Computed minimum optical phonon frequency, formation energy, maximum zone-centre phonon frequency without LO shift and mean nearest-neighbour distance of crystals of three elements

For 9 crystals of three elements I computed minimum optical phonon frequency, formation energy, maximum zone-centre phonon frequency without LO shift and mean nearest-neighbour distance at the BLYP+D3 level in SIESTA. The table gives the values.

```
crystal	structure	min. optical phonon at Γ (cm⁻¹)	formation energy (eV/atom)	max. phonon at Γ, no LO shift (cm⁻¹)	mean nearest-neighbour distance (Å)
MgCdCl4	C2/m	71.26	-1.9281	300.3	2.58
ZnCdCl4	C2/m	59.44	-1.4713	261.1	2.54
Zn5TeC2	P-62m	55.94	0.2622	782.6	2.11
CdHgCl4	C2/m	37.55	-1.2662	242.4	2.68
GaInSb2	P3m1	34.34	-0.2201	195.8	2.77
Sr2I3Br	P3m1	29.60	-2.3821	154.3	3.25
Ca2I3Br	P3m1	27.16	-2.2893	226.1	3.09
Al2InBi3	P3m1	26.01	-0.1493	282.0	2.83
ZnCd2Te3	Cm	11.44	-0.4181	170.9	2.76
```

The highest minimum optical phonon frequency in the table belongs to MgCdCl4 (71.26 cm⁻¹), the lowest to ZnCd2Te3 (11.44 cm⁻¹). On the whole, a larger mean nearest-neighbour distance goes with a lower minimum optical phonon frequency in this table. This does not hold for Sr2I3Br and ZnCd2Te3. Although Sr2I3Br has the larger mean nearest-neighbour distance (3.25 Å against 2.76 Å), its minimum optical phonon frequency of 29.60 cm⁻¹ is higher than that of ZnCd2Te3, 11.44 cm⁻¹.